# Point defects in crystals that contain palladium: calculated maximum shift of a host atom, outward shift of the neighbours and density of states near the Fermi level

We collect here the maximum shift of a host atom, outward shift of the neighbours and density of states near the Fermi level of 10 point defects in crystals that contain palladium. Each value was computed with PBEsol using VASP.

| crystal | crystal structure | defect | max. shift of a host atom (Å) | mean outward shift of neighbours (Å) | DOS within 0.4 eV of the Fermi level (states/eV per atom) |
|---|---|---|---|---|---|
| NiPd | WC type | Pd vacancy, cell of 35 atoms | 0.065 | -0.058 | 1.6 |
| NbPd3 | I4/mmm | Nb vacancy, cell of 35 atoms | 0.045 | 0.003 | 0.6 |
| PdSe | NiAs type | Pd vacancy, cell of 35 atoms | 0.113 | -0.044 | 0.5 |
| PdTe | NiAs type | Pd vacancy, cell of 31 atoms | 0.108 | -0.023 | 0.5 |
| PdSb | NiAs type | Sb-on-Pd antisite, cell of 32 atoms | 0.181 | 0.131 | 0.4 |
| PdTeSe | P3m1 | Te-on-Pd antisite, cell of 27 atoms | 0.285 | 0.234 | 0.4 |
| LaPd2Sb2 | P4/nmm | Sb-on-Pd antisite (4-fold site), cell of 30 atoms | 0.336 | 0.310 | 0.4 |
| Li2AlPd | F-43m | Al vacancy, cell of 63 atoms | 0.689 | -0.226 | 0.4 |
| AlPd6BBi | P-6 | Pd vacancy (8-fold site), cell of 26 atoms | 0.117 | -0.114 | 0.4 |
| K2PdH4 | I4/mmm | H vacancy (2-fold site), cell of 34 atoms | 0.155 | 0.109 | 0.2 |

The data show a tendency for the density of states near the Fermi level and the maximum shift of a host atom to move in opposite directions. A crystal with a higher density of states near the Fermi level mostly has a smaller maximum shift of a host atom. The trend does not hold for the Sb-on-Pd antisite in LaPd2Sb2 relative to the H vacancy in K2PdH4. The density of states near the Fermi level is higher for the Sb-on-Pd antisite in LaPd2Sb2 (0.4 states/eV per atom) than for the H vacancy in K2PdH4 (0.2 states/eV per atom). The maximum shift of a host atom of the Sb-on-Pd antisite in LaPd2Sb2 (0.336 Å) is nonetheless larger than that of the H vacancy in K2PdH4 (0.155 Å). Of the crystals listed, the Al vacancy in Li2AlPd has the largest maximum shift of a host atom, at 0.689 Å. The smallest maximum shift of a host atom belongs to the Nb vacancy in NbPd3, at 0.045 Å.